**Elastic constant C13 and c-axis lattice thermal conductivity at 300 K in a set of crystals of three elements**

For 12 crystals of three elements, the elastic constant C13 and c-axis lattice thermal conductivity at 300 K were obtained from PBEsol calculations carried out with Quantum ESPRESSO, and the results are collected in the following table.

```
crystal            C13 (GPa)  c-axis lattice thermal conductivity at 300 K (W/(m K))
RbLaSe2 (R-3m)            21                                                     1.5
Cd2TeS (P-4m2)            44                                                     3.6
MgCdTe2 (P-4m2)           33                                                     4.6
BPSe4 (I-4)               28                                                     6.8
Li2ZrN2 (P-3m1)           58                                                     7.4
YInN2 (I4_1/amd)         126                                                     9.0
ScInN2 (I4_1/amd)        139                                                    11.4
MgZnO2 (P4/mmm)          122                                                    16.4
AlInAs2 (P-4m2)           49                                                    16.4
ScInN2 (R3m)              91                                                    35.8
ScInN2 (P-4m2)           123                                                    37.4
InAlN2 (P3m1)             97                                                    72.3
```

Among the crystals in the table, ScInN2 (I4_1/amd) has the highest elastic constant C13, at 139 GPa, while RbLaSe2 has the lowest, at 21 GPa. A higher elastic constant C13 is usually accompanied by a higher c-axis lattice thermal conductivity at 300 K in this table. Not every crystal fits. YInN2 has a higher elastic constant C13 than ScInN2 (R3m) (126 GPa against 91 GPa), but a lower c-axis lattice thermal conductivity at 300 K (9.0 W/(m K) against 35.8 W/(m K)). The 6 crystals that contain nitrogen have a mean elastic constant C13 of 106 GPa, compared with 50 GPa for the others.